The table lists work function and surface energy for 11 films that contain lead. All values were calculated with PBE in GPAW.

```
crystal,crystal structure,film,work function (eV),surface energy (J/m²)
GePbO4(010),Cmmm,3.4 Å,6.01,1.1
Si6SnPb(11-20),R3m,4.1 Å,4.63,0.7
PbBi(110),P4/mmm,12.5 Å,3.68,0.4
YScPb(100),I4/mmm,9.0 Å,3.49,1.2
PbSe(110),rock salt,6.5 Å,4.17,0.6
PdPb2(101),I4/mcm,4.5 Å,4.05,0.5
SiPb(10-10),wurtzite,15.3 Å,4.40,0.5
TaPbSe2(11-20),P-6m2,7.0 Å,4.30,0.8
Na2MgPb(10-10),P6_3/mmc,8.9 Å,3.10,0.5
PbTe(110),rock salt,7.0 Å,4.47,0.4
AgPb(110),CsCl type,15.5 Å,4.00,0.4
```

GePbO4(010) has the largest work function, at 6.01 eV. Na2MgPb(10-10) has the smallest, at 3.10 eV. Knowing the surface energy of a crystal here does not help to guess its work function.